I calculated the distance to the site's neighbours and change in volume per atom of 13 point defects in crystals that contain indium with PET-OMat-S+D3(BJ), using UPET, and the values are collected below.

\begin{tabular}{lrrrr}
\hline
crystal & crystal structure & defect & mean distance to neighbours (Å) & change in volume (\%) \\
\hline
In5As2P3 & Imm2 & 20\% Zn & 2.4361 & -4.92 \\
GaIn3Se3S & P3m1 & P-doped, −1.5\% biaxial strain in the (0001) plane, cell of 32 atoms & 2.3586 & -1.11 \\
GaIn3Te2Se2 & P3m1 & Si-doped, cell of 32 atoms & 2.4407 & -0.92 \\
In2TeSe & P6\_3mc & Sn-doped, cell of 32 atoms & 2.7564 & 0.32 \\
ScZnInO4 & R3m & Ga-doped, cell of 28 atoms & 1.9200 & 0.39 \\
GaInSbAs & Pmm2 & 12.5\% Ge & 2.6068 & 0.45 \\
InAlN2 & P3m1 & Ga-doped, cell of 36 atoms & 2.0217 & 0.54 \\
Y2ScIn3N6 & C2 & 5.56\% C & 2.3563 & 0.57 \\
Al2InAs3 & P3m1 & Mg-doped, −1\% biaxial strain in the (0001) plane, cell of 24 atoms & 2.5426 & 0.73 \\
InAs & Imm2 & Bi-doped, +3\% biaxial strain in the (110) plane, cell of 32 atoms & 2.9021 & 0.93 \\
Al2In3As3P2 & R3m & Pb-doped, cell of 30 atoms & 2.6770 & 1.13 \\
In2SeS & R3m & Br-doped, cell of 32 atoms & 2.8148 & 1.80 \\
InN & wurtzite & 25\% C, −1.5\% biaxial strain in the (0001) plane & 2.2014 & 1.99 \\
\hline
\end{tabular}

The largest distance to the site's neighbours I found is that of Bi-doped InAs (2.9021 Å). The smallest distance to the site's neighbours is that of Ga-doped ScZnInO4 (1.9200 Å). In this table I see no clear relation between the distance to the site's neighbours and the change in volume per atom. The distance to the site's neighbours hardly separates In5As2P3 with 20% Zn (2.4361 Å) from Si-doped GaIn3Te2Se2 (2.4407 Å), but the change in volume per atom does, at -4.92 % and -0.92 %. Taking the 3 crystals that contain nitrogen separately, I get a mean distance to the site's neighbours of 2.1931 Å. The other crystals average 2.5455 Å.